### Crystals that contain oxygen compared by net spin moments per atom

For 13 crystals that contain oxygen, the net spin moments per atom were computed with revPBE, using Quantum ESPRESSO. The results are given in the table. Before these calculations, the structures were relaxed with a different method, PBEsol. The mean atomic mass in the table is not a result of the calculations. It follows directly from the formula.

| crystal | mean atomic mass (u) | net moment per atom (μB) |
|---|---|---|
| TiFe2BiO6 (R3) | 46.45 | 0.900 |
| NiO (Cmc2_1) | 37.35 | 0.863 |
| BiFeO3 (R3m) | 62.56 | 0.661 |
| Sr2CrAuO4 (P4/mmm) | 61.03 | 0.492 |
| Sr2CrAgO4 (P4/mmm) | 49.89 | 0.486 |
| CaV4O8 (R-3m) | 28.60 | 0.401 |
| CaRuO3 (Imma) | 37.83 | 0.375 |
| VO2 (rutile) | 27.65 | 0.333 |
| TiVO4 (I4_1md) | 27.13 | 0.167 |
| Cd2Re2O7 (Fd-3m) | 64.48 | 0.123 |
| CdCuSn2O6 (R3) | 50.94 | 0.100 |
| Zr2TiNbO8 (Pmmm) | 37.60 | 0.052 |
| Hf2TiNbO8 (Pmmm) | 52.15 | 0.047 |

TiFe2BiO6 has the largest net spin moment per atom in the table (0.900 μB), and Hf2TiNbO8 the smallest (0.047 μB). In this table there is no clear relation between the mean atomic mass and the net spin moment per atom. Although the mean atomic mass of NiO (37.35 u) is close to that of Zr2TiNbO8 (37.60 u), their net spin moments per atom differ clearly, at 0.863 μB and 0.052 μB.